The mean nearest-neighbour distance, density and formation energy shown below were not measured but calculated, with PET-MAD-S 1.6 in UPET, for 8 crystals of space group R-3m. One column needs no calculation at all: the mean atomic mass comes straight from the formula of each crystal.

```
crystal,mean atomic mass (u),mean nearest-neighbour distance (Å),density (g/cm³),formation energy (eV/atom)
Li4NF,10.13,1.989,1.702,-1.28
ScTiH4,16.14,1.940,3.333,-0.60
GaIn4N5,59.90,2.272,8.323,0.03
KLuS2,69.55,2.818,4.708,-2.18
TiNb,70.39,2.826,6.617,0.07
TaNbCN,74.97,2.198,11.186,-0.98
HfTaC2,95.87,2.258,13.583,-0.95
Zn3CdAu4,137.05,2.769,13.472,-0.10
```

There is a clear trend between the density and the mean atomic mass. On the whole, the crystals with a higher density also show a higher mean atomic mass. The comparison of GaIn4N5 with KLuS2 goes against the trend. Although GaIn4N5 has the higher density of the two, 8.323 g/cm³ rather than 4.708 g/cm³, its mean atomic mass is lower: 59.90 u against 69.55 u. It may seem surprising that KLuS2 is less dense than GaIn4N5 when its atoms are heavier. The reason is that its volume per atom, 24.527 Å³, is larger than that of GaIn4N5, 11.951 Å³. Because density is the mean atomic mass divided by this volume, the larger volume lowers the density. Of all the crystals listed, HfTaC2 has the highest density (13.583 g/cm³) and Li4NF the lowest (1.702 g/cm³).